### Crystals of space group R32 that contain oxygen: density and minimum optical phonon frequency

The table below lists the density and minimum optical phonon frequency of 13 crystals of space group R32 that contain oxygen, calculated with MACE-MPA-0+D3(BJ) in MACE.

\begin{tabular}{lrr}
\hline
crystal & density (g/cm³) & min. optical phonon at Γ (cm⁻¹) \\
\hline
YInO3 & 6.0 & 127.4 \\
LuInO3 & 8.5 & 115.6 \\
YSc3B4O12 & 3.5 & 42.6 \\
SrTi2B2O7 & 2.8 & 33.7 \\
SrSc2B2O7 & 2.6 & 31.4 \\
BaGeO3 & 5.9 & -166.2 \\
MgHfAl2O6 & 6.2 & -192.0 \\
Na2NbPO6 & 3.1 & -230.5 \\
BaHfAl2O6 & 7.0 & -237.3 \\
Na2NbAsO6 & 3.7 & -271.1 \\
Y2TiGeO6 & 4.7 & -286.4 \\
Y2TiPbO6 & 5.9 & -306.2 \\
SrY2TiO6 & 4.5 & -307.3 \\
\hline
\end{tabular}

At one end of the density range stands LuInO3 with 8.5 g/cm³. At the other end stands SrSc2B2O7 with 2.6 g/cm³. The minimum optical phonon frequency and the density show no clear relation in this table. For the 3 entries that contain boron, the density averages 3.0 g/cm³. For all other entries it averages 5.5 g/cm³.

A phonon frequency reported as negative in the table is an imaginary frequency. We conclude that the structure cannot be stable in the form considered.